# Table of surface energy and mean nearest-neighbour distance for films that contain platinum

Listed here are surface energy and mean nearest-neighbour distance for 9 films that contain platinum. The values were obtained from calculations with MACE-MPA-0 in MACE.

| crystal | crystal structure | film | surface energy (J/m²) | mean nearest-neighbour distance (Å) |
|---|---|---|---|---|
| PtBi2(10-10) | P31m | 17.3 Å | 0.5 | 2.779 |
| PdPtBiSb(11-20) | P3m1 | 6.4 Å | 0.7 | 2.697 |
| Sr2CdPt2(100) | Immm | 6.8 Å | 0.7 | 2.846 |
| LaInPt(10-10) | P-62m | 13.2 Å | 1.0 | 2.925 |
| ZnCuPt2(110) | Heusler | 4.2 Å | 1.3 | 2.653 |
| PtSi(001) | Pnma | 12.0 Å | 1.4 | 2.434 |
| Pt2SiGe(010) | Pmc2_1 | 18.0 Å | 1.5 | 2.417 |
| NiPtSi2(100) | Pmn2_1 | 8.8 Å | 1.6 | 2.338 |
| Ni2Pd3PtSi3(010) | Amm2 | 21.1 Å | 1.7 | 2.365 |

Crystals with a higher surface energy mostly have a smaller mean nearest-neighbour distance. One exception is given by LaInPt(10-10) and PtBi2(10-10), with values of surface energy of 1.0 J/m² and 0.5 J/m² and values of mean nearest-neighbour distance of 2.925 Å and 2.779 Å. Here the crystal with the higher surface energy, LaInPt(10-10), has the larger mean nearest-neighbour distance. The 4 crystals that contain silicon have a mean surface energy of 1.6 J/m², against 0.8 J/m² for the remaining crystals. Of the listed crystals, Ni2Pd3PtSi3(010) has the highest surface energy, at 1.7 J/m², and PtBi2(10-10) the lowest, at 0.5 J/m².